# Density, volume per atom and formation energy of crystals of space group R3m that contain oxygen

Calculated with PBE in VASP, the density, volume per atom and formation energy of 7 crystals of space group R3m that contain oxygen are listed here. The mean atomic mass is not a calculated result but follows from the formula.

```json
[
  {"crystal": "ScAlMgO4", "mean atomic mass (u)": 22.89, "density (g/cm³)": 3.44, "volume per atom (Å³)": 11.05, "formation energy (eV/atom)": -3.1108},
  {"crystal": "LuAlO3", "mean atomic mass (u)": 49.99, "density (g/cm³)": 7.11, "volume per atom (Å³)": 11.67, "formation energy (eV/atom)": -3.1980},
  {"crystal": "GaAgO2", "mean atomic mass (u)": 52.40, "density (g/cm³)": 7.16, "volume per atom (Å³)": 12.15, "formation energy (eV/atom)": -1.1498},
  {"crystal": "Mg2Zn2CdO5", "mean atomic mass (u)": 37.18, "density (g/cm³)": 4.69, "volume per atom (Å³)": 13.16, "formation energy (eV/atom)": -1.7986},
  {"crystal": "Mg2Zn2HgO5", "mean atomic mass (u)": 46.00, "density (g/cm³)": 5.74, "volume per atom (Å³)": 13.30, "formation energy (eV/atom)": -1.6362},
  {"crystal": "Zn3CdO4", "mean atomic mass (u)": 46.57, "density (g/cm³)": 5.75, "volume per atom (Å³)": 13.45, "formation energy (eV/atom)": -1.2898},
  {"crystal": "ZrRuPb2O6", "mean atomic mass (u)": 70.27, "density (g/cm³)": 8.52, "volume per atom (Å³)": 13.70, "formation energy (eV/atom)": -1.7359}
]
```

The order by density and the order by mean atomic mass are identical, without exception. Averaged over the 3 crystals that contain magnesium, the density is 4.62 g/cm³, against 7.13 g/cm³ for the rest. Density ranges from 3.44 g/cm³ for ScAlMgO4 to 8.52 g/cm³ for ZrRuPb2O6.